# Table of density, formation energy and mean nearest-neighbour distance for crystals that contain antimony

For 12 crystals that contain antimony, density, formation energy and mean nearest-neighbour distance were calculated with PET-OMat-S using UPET 0.3.1. The results are listed below. Mean atomic mass comes directly from the chemical formula, not from the calculations.

| crystal | structure | mean atomic mass (u) | density (g/cm³) | formation energy (eV/atom) | mean nearest-neighbour distance (Å) |
|---|---|---|---|---|---|
| Al2Ga2Sb3As | Pm | 79.2 | 4.6 | -0.197 | 2.58 |
| GaIn2SbAs2 | P3m1 | 95.2 | 5.3 | -0.163 | 2.66 |
| LiSb2 | Cmcm | 83.5 | 5.6 | -0.180 | 3.02 |
| GeSnSb2Te5 | Cm | 119.2 | 5.9 | -0.127 | 2.89 |
| NbSbTe8 | P422 | 123.5 | 6.1 | -0.103 | 2.94 |
| Cu3SbP | Pmm2 | 68.7 | 6.6 | 0.078 | 2.40 |
| In2SbAs | R-3m | 106.6 | 6.7 | 0.000 | 2.92 |
| La2GaNiSb4 | P-4m2 | 111.7 | 7.3 | -0.653 | 2.99 |
| CoSb3 | Im-3 | 106.1 | 7.4 | -0.172 | 2.54 |
| In2BiSb3 | P-6m2 | 134.0 | 7.5 | 0.093 | 3.23 |
| HoSb | rock salt | 143.3 | 8.1 | -1.105 | 3.09 |
| Co2SbAs | Cm | 78.6 | 8.5 | -0.187 | 2.38 |

In this table, formation energy and density show no clear relation.